Crystals with the cubic perovskite structure compared by band gap and lattice parameter a

For 18 crystals with the cubic perovskite structure, the table gives band gap and lattice parameter a as calculated with PW91 in SIESTA. The mean atomic mass needs no calculation of the crystal, since the formula fixes it.

| crystal | band gap (eV) | a (Å) | mean atomic mass (u) |
|---|---|---|---|
| CsHgBr3 | 0.0 | 5.687 | 115 |
| CsCdBr3 | 0.5 | 5.628 | 97 |
| CsPbCl3 | 2.2 | 5.724 | 89 |
| CsHgCl3 | 0.0 | 5.383 | 88 |
| CsCaBr3 | 4.5 | 5.766 | 83 |
| SnPbO3 | 0.4 | 4.153 | 75 |
| MoPbO3 | 0.0 | 4.030 | 70 |
| PbZrO3 | 2.3 | 4.183 | 69 |
| CsGeCl3 | 1.0 | 5.342 | 62 |
| BaSnO3 | 0.0 | 4.209 | 61 |
| PbTiO3 | 1.6 | 3.965 | 61 |
| BaMoO3 | 0.0 | 4.070 | 56 |
| BaZrO3 | 3.0 | 4.235 | 55 |
| KTaO3 | 2.0 | 4.018 | 54 |
| LaScO3 | 2.8 | 4.066 | 46 |
| SrMoO3 | 0.0 | 4.003 | 46 |
| CaMoO3 | 0.0 | 3.959 | 37 |
| CaTiO3 | 1.8 | 3.879 | 27 |

Looking at the lattice parameter a alone, the range runs from 3.879 Å for CaTiO3 to 5.766 Å for CsCaBr3. In most cases, the mean atomic mass is higher where the lattice parameter a is larger. Against the trend, the mean atomic mass of BaZrO3 (55 u) is lower than that of MoPbO3 (70 u), even though the lattice parameter a of BaZrO3 is larger, 4.235 Å against 4.030 Å. In LaScO3 versus PbTiO3 the tendency breaks down too. Although LaScO3 has the larger lattice parameter a, at 4.066 Å against 3.965 Å, the mean atomic mass of LaScO3 (46 u) is lower than that of PbTiO3 (61 u). For the 12 crystals that contain oxygen, the mean lattice parameter a comes to 4.064 Å. The other crystals give a mean of 5.588 Å. Step by step down the group, the lattice parameter a goes up: CaMoO3 3.959 Å, SrMoO3 4.003 Å, BaMoO3 4.070 Å.